This table gives calculated density of states near the Fermi level and maximum atomic spin moment of 6 crystals that contain iron. The calculations were done with revPBE in FLEUR. All structures were taken from an earlier relaxation with PBE. Mean atomic masses are taken from the formulas, not from the calculations.

\begin{tabular}{lrrrr}
\hline
crystal & structure & DOS within 0.2 eV of the Fermi level (states/eV per atom) & max. spin moment of an atom (μB) & mean atomic mass (u) \\
\hline
MnFePd6 & P4/mmm & 0.72 & 3.9 & 93.66 \\
Fe3Co2Pd & Cmmm & 0.94 & 3.0 & 65.30 \\
Mn2FeSn & Heusler & 0.52 & 2.9 & 71.11 \\
Fe3Co2Pt & Cmmm & 0.93 & 2.9 & 80.08 \\
Fe3Co2Ni & Cmmm & 0.98 & 2.8 & 57.35 \\
MnFeCo6 & P4/mmm & 1.36 & 2.6 & 58.05 \\
\hline
\end{tabular}

For most crystals, the higher the mean atomic mass, the lower the density of states near the Fermi level. MnFePd6 and Mn2FeSn go against this. MnFePd6 has the higher mean atomic mass (93.66 u against 71.11 u), yet its density of states near the Fermi level, 0.72 states/eV per atom, is higher than that of Mn2FeSn, 0.52 states/eV per atom. The mean atomic mass hardly separates Fe3Co2Ni (57.35 u) from MnFeCo6 (58.05 u), while the density of states near the Fermi level does, with 0.98 states/eV per atom against 1.36 states/eV per atom.